**Calculated ionisation energy and band gap of films that contain calcium**

Listed here are 6 films that contain calcium together with their ionisation energy and band gap. The calculations used PBE+D3(BJ) as implemented in Quantum ESPRESSO 7.5. The calculations start from structures already relaxed with PBEsol.

| crystal | crystal structure | film | ionisation energy (eV) | band gap (eV) |
|---|---|---|---|---|
| CaLi2GeO4(100) | I-42m | 12.8 Å | 7.0 | 3.61 |
| Ba2CaB2O6(100) | C2/m | 12.6 Å | 4.0 | 2.96 |
| BaCa2S3(11-20) | P-3m1 | 8.3 Å | 4.2 | 2.21 |
| Ca2SbBr(11-20) | P-6m2 | 5.3 Å | 4.2 | 1.48 |
| CaMg2Sb2(0001) | P-3m1 | 22.4 Å | 3.8 | 1.05 |
| SrCaSbI(110) | P4/mmm | 9.9 Å | 3.5 | 0.45 |

At the top of the range in ionisation energy stands CaLi2GeO4(100) with 7.0 eV. At the bottom stands SrCaSbI(110) with 3.5 eV. Crystals with a higher ionisation energy mostly have a larger band gap as well. Ca2SbBr(11-20) and Ba2CaB2O6(100) go against this: Ca2SbBr(11-20) has the higher ionisation energy of the two (4.2 eV against 4.0 eV), yet its band gap is smaller, 1.48 eV against 2.96 eV. The 3 crystals that contain antimony have a mean ionisation energy of 3.8 eV, the others one of 5.1 eV.